### Computed minimum direct gap and ionisation energy for films that contain indium

For 7 films that contain indium, the minimum direct gap and ionisation energy were calculated with RPBE+D3 using GPAW and are given below. The geometries were taken from an earlier relaxation with PBEsol.

```
crystal,crystal structure,film,minimum direct gap (eV),ionisation energy (eV)
In3Tl2I5(001),–,"12 Å, Tl at the surface",1.7,4.7
InAs(110),zinc blende,4.3 Å,1.6,5.0
GaInSbN(11-20),P3m1,3.9 Å,1.6,4.7
InI(001),–,"12 Å, In at the surface",1.5,4.8
Al2In2PN3(010),Cm,7.0 Å,1.2,5.3
GaIn2Sb3(11-20),P3m1,9.0 Å,1.0,4.3
GaInAsN(11-20),P3m1,7.5 Å,0.7,5.0
```

For these crystals, the ionisation energy and the minimum direct gap appear unrelated. Of the crystals listed, In3Tl2I5(001) has the largest minimum direct gap (1.7 eV) and GaInAsN(11-20) the smallest (0.7 eV).